### Formation energy, lattice parameter a and band gap of crystals with the zinc-blende structure

The table lists 6 crystals with the zinc-blende structure with their formation energy, lattice parameter a and band gap. Every value comes from my PBE+D4 calculations in VASP.

| crystal | formation energy (eV/atom) | a (Å) | band gap (eV) |
|---|---|---|---|
| BiSb | 0.37 | 7.03 | 0.00 |
| CdSe | -0.55 | 6.12 | 0.57 |
| CdS | -0.69 | 5.86 | 1.12 |
| AlSb | -0.08 | 6.15 | 1.21 |
| ZnSe | -0.67 | 5.66 | 1.30 |
| SiC | -0.33 | 4.35 | 1.35 |

I see a general trend: a larger band gap usually comes with a smaller lattice parameter a. Compare AlSb with CdSe. The band gap of AlSb is 1.21 eV, that of CdSe 0.57 eV, but the lattice parameter a of AlSb, 6.15 Å, is larger than that of CdSe, 6.12 Å. Keep in mind that PBE+D4 usually gives band gaps smaller than the measured values.